# Calculated band gap, volume per atom and formation energy for crystals that contain bromine

This table holds band gap, volume per atom and formation energy of 9 crystals that contain bromine. Each value is a PBEsol+D3(BJ) result from SIESTA 5.4.2.

| crystal | structure | band gap (eV) | volume per atom (Å³) | formation energy (eV/atom) |
|---|---|---|---|---|
| Ca2BrCl3 | P-6m2 | 4.15 | 33.330 | -2.3559 |
| Cs2NaLaBr4Cl2 | I4/mmm | 4.28 | 34.023 | -2.3157 |
| Cs2Tl2BrCl5 | I4mm | 0.33 | 33.314 | -1.5765 |
| Rb2Tl2BrCl5 | I4mm | 0.43 | 33.466 | -1.4929 |
| Cd3BrCl3F2 | Fmm2 | 2.59 | 26.552 | -1.3418 |
| Cd3Br2Cl2F2 | Fmmm | 2.27 | 27.464 | -1.3211 |
| Zn2BrCl3 | P-6m2 | 0.71 | 24.593 | -0.8821 |
| Zn6P3BrCl2 | P31m | 0.00 | 21.630 | -0.2611 |
| Zn6P3Br2Cl | P31m | 0.00 | 22.056 | -0.2569 |

Of all entries, Zn6P3Br2Cl shows the highest formation energy (-0.2569 eV/atom) and Ca2BrCl3 the lowest (-2.3559 eV/atom). Sorting by volume per atom brings out an inverse trend. A larger volume per atom generally means a lower formation energy.

The tendency does not always hold. For Cs2NaLaBr4Cl2, the volume per atom is larger than for Ca2BrCl3 (34.023 Å³ against 33.330 Å³), and still its formation energy is higher (-2.3157 eV/atom against -2.3559 eV/atom). Of the crystals listed, 3 contain zinc. For them the formation energy averages -0.4667 eV/atom. The remaining crystals average -1.7340 eV/atom. With volume per atom values of 33.330 Å³ and 33.466 Å³, Ca2BrCl3 and Rb2Tl2BrCl5 are almost alike. In formation energy they are not: -2.3559 eV/atom against -1.4929 eV/atom.